## Crystals of four elements and their calculated longitudinal speed of sound, estimated Vickers hardness, bulk modulus and Debye temperature

Each row is one of 12 crystals of four elements, and the columns give the longitudinal speed of sound, estimated Vickers hardness, bulk modulus and Debye temperature. The numbers are calculated, using PBEsol as implemented in VASP.

| crystal | structure | longitudinal speed of sound (km/s) | estimated Vickers hardness (GPa) | bulk modulus (GPa) | elastic Debye temperature (K) |
|---|---|---|---|---|---|
| AlGa3P2N2 | P3m1 | 6.62 | 9.0 | 115.0 | 490.3 |
| Al2Ga2InP5 | Imm2 | 6.25 | 6.8 | 81.7 | 420.7 |
| Al2Ga3InP6 | P3m1 | 6.17 | 6.8 | 81.3 | 417.5 |
| Al4SbAs2P | Pmm2 | 5.77 | 5.6 | 69.9 | 371.4 |
| Ga3InAsP3 | P3m1 | 5.34 | 6.5 | 74.7 | 359.5 |
| In2BAsP2 | Imm2 | 5.28 | 6.7 | 80.4 | 359.1 |
| Al4Ga2Sb3As3 | Pm | 4.87 | 5.1 | 61.5 | 307.8 |
| AlGa3SbAs3 | Pmm2 | 4.83 | 5.9 | 65.2 | 318.4 |
| Al3GaSb3As | R3m | 4.71 | 4.8 | 57.0 | 291.5 |
| Al3GaSb3As | Amm2 | 4.63 | 4.5 | 55.7 | 283.2 |
| AlGaIn2As4 | P-42m | 4.55 | 4.9 | 62.8 | 284.6 |
| AlGaIn2Sb4 | P3m1 | 3.82 | 3.5 | 47.0 | 219.2 |

Roughly speaking, the crystals that have the higher longitudinal speed of sound are also the ones with the higher Debye temperature, though there are exceptions. Not every pair fits. For Al4Ga2Sb3As3 the longitudinal speed of sound is 4.87 km/s and for AlGa3SbAs3 it is 4.83 km/s, so Al4Ga2Sb3As3 is ahead there. Its Debye temperature, however, is lower: 307.8 K for Al4Ga2Sb3As3, 318.4 K for AlGa3SbAs3. The longitudinal speed of sound spans from 3.82 km/s for AlGaIn2Sb4 up to 6.62 km/s for AlGa3P2N2. Averaged over the 6 crystals that contain phosphorus, the longitudinal speed of sound is 5.91 km/s. Over the remaining crystals it is 4.57 km/s.